The following table holds the band gap, formation energy and volume per atom of 9 crystals of space group C2. The values come from calculations in the unnamed code with r2SCAN.

| crystal | band gap (eV) | formation energy (eV/atom) | volume per atom (Å³) |
|---|---|---|---|
| Cu4PdSn | 0.0 | -0.074 | 13.679 |
| AgAuPb3 | 0.0 | 0.017 | 26.259 |
| Ni3Pd3C2 | 0.0 | 0.140 | 11.400 |
| TiTaSi3Ge | 0.0 | -0.429 | 14.617 |
| TiTaSi2Ge2 | 0.0 | -0.368 | 15.058 |
| ZnCd5Se6 | 0.6 | -0.667 | 24.699 |
| YSc4GaN6 | 0.9 | -1.736 | 11.678 |
| Mg3ZnSe2S2 | 3.2 | -1.391 | 23.568 |
| LaScSi2O7 | 5.2 | -3.442 | 12.755 |

In the table, the volume per atom of AgAuPb3 (26.259 Å³) is the largest, and that of Ni3Pd3C2 (11.400 Å³) the smallest. No consistent trend connects the band gap with the volume per atom here.